Band gaps of crystals of space group C2 that contain oxygen

For this exercise we take 8 crystals of space group C2 that contain oxygen and tabulate their band gaps, values that were calculated with HSE06 using the unnamed plane-wave code. Before these calculations, the structures were relaxed with PBEsol, a different method. Note that the column for the mean atomic mass comes from the formula alone and not from the calculations.

```
crystal      band gap (eV)  mean atomic mass (u)
LaYSi2O7              6.52                    36
LaYGe2O7              5.71                    44
Y2TaNbO8              5.23                    48
Na4TiSnO6             4.71                    30
Na8TiSn3O12           4.49                    32
Ge2SnO6               4.42                    40
TiC3O8                4.32                    18
KCuH2O2               4.10                    23
```

There is a general tendency for the band gap to be larger in crystals whose mean atomic mass is higher, even if not every pair follows it. A case that runs against it is Y2TaNbO8, whose mean atomic mass of 48 u exceeds the 36 u of LaYSi2O7, while its band gap of 5.23 eV is smaller than the value for LaYSi2O7, 6.52 eV.

If we split the table, the 3 crystals that contain yttrium come to a mean band gap of 5.82 eV, and the remaining ones to 4.41 eV. The band gap ranges from 4.10 eV for KCuH2O2 up to 6.52 eV for LaYSi2O7.